# Mean nearest-neighbour distance, minimum direct gap and effective hole mass of crystals that contain aluminium

Unnamed-code calculations with r2SCAN give the mean nearest-neighbour distance, minimum direct gap and effective hole mass of the 17 crystals that contain aluminium listed here. The mean atomic mass is not a calculated result but follows from the formula.

```
crystal      structure  mean nearest-neighbour distance (Å)  minimum direct gap (eV)  hole mass (mₑ)  mean atomic mass (u)
Ca2AlAgTe4       I-42m                                 2.77                     2.23             2.2                 90.68
Al2CuAgTe4       I-42m                                 2.62                     1.01             0.3                 91.97
AlGaCu2Te4         I-4                                 2.59                     1.06             0.2                 91.77
Al3In2As3P2        R3m                                 2.46                     1.37             0.3                 59.73
AlGa2SbP2         Imm2                                 2.43                     1.08             0.2                 58.36
Na2AlGaS4          I-4                                 2.39                     3.80             0.8                 33.87
Al5InP6             Cm                                 2.38                     1.88             0.4                 36.30
AlGaS3             R-3                                 2.38                     2.32             0.6                 38.58
AlGa5As2P4          Cm                                 2.37                     1.77             0.2                 54.11
YSc4AlN6            C2                                 2.20                     1.43             0.4                 31.65
AlInBP3             Cm                                 2.15                     1.02             0.3                 40.92
La2YAl3O9        P-3m1                                 2.03                     4.03             0.9                 39.44
LaAl2BiO6        I-42m                                 2.02                     3.15             1.2                 49.78
AlB5As2P4           Cm                                 2.02                     1.74             0.2                 29.56
CaHfAl2O6          R32                                 1.93                     4.56             1.0                 36.85
LuAlO3        P6_3/mmc                                 1.92                     4.57             1.2                 49.99
ScAlO3        P6_3/mmc                                 1.91                     5.13             1.1                 23.99
```

The minimum direct gap ranges from 1.01 eV for Al2CuAgTe4 to 5.13 eV for ScAlO3. Crystals with a larger effective hole mass mostly have a larger minimum direct gap as well. An exception is Ca2AlAgTe4: its effective hole mass is larger than that of La2YAl3O9 (2.2 mₑ against 0.9 mₑ), yet its minimum direct gap is smaller (2.23 eV against 4.03 eV). Al2CuAgTe4 likewise departs from the trend relative to AlGa5As2P4, combining a larger effective hole mass (0.3 mₑ vs. 0.2 mₑ) with a smaller minimum direct gap (1.01 eV vs. 1.77 eV). Crystals that contain oxygen (5 in total) average 4.29 eV in minimum direct gap, the others 1.73 eV.